Entropy at 298 K and transverse speed of sound of crystals that contain platinum

This table summarises the entropy at 298 K and transverse speed of sound of 12 crystals that contain platinum. The values are not measured but were calculated with PET-OMAD-S in UPET.

```
crystal      structure  entropy at 298 K (J/(K·mol of atoms))  transverse speed of sound (km/s)
PtSnO4            P2/m                                  18.31                              3.08
NiPt3Si8         Pm-3m                                  26.05                              1.80
HfPtSi    half-Heusler                                  31.92                              2.22
PtMo              Pmma                                  32.75                              2.95
NbPt              Pmma                                  35.71                              2.58
LiPt2      cubic Laves                                  36.42                              2.47
NaPt2      cubic Laves                                  37.27                              2.38
InPt5P          P4/mmm                                  38.44                              1.89
YPt3        Cu3Au type                                  38.95                              2.16
YPtBi     half-Heusler                                  42.12                              2.01
AuPt            P4/mmm                                  42.79                              1.29
PtSn2         fluorite                                  44.22                              1.16
```

The entropy at 298 K is highest for PtSn2, at 44.22 J/(K·mol of atoms), and lowest for PtSnO4, at 18.31 J/(K·mol of atoms). As a rule, though with some exceptions, the crystals with a higher entropy at 298 K are those with a lower transverse speed of sound. NaPt2 departs from this tendency. Its entropy at 298 K is higher than that of NiPt3Si8 (37.27 J/(K·mol of atoms) against 26.05 J/(K·mol of atoms)), yet its transverse speed of sound is higher (2.38 km/s against 1.80 km/s).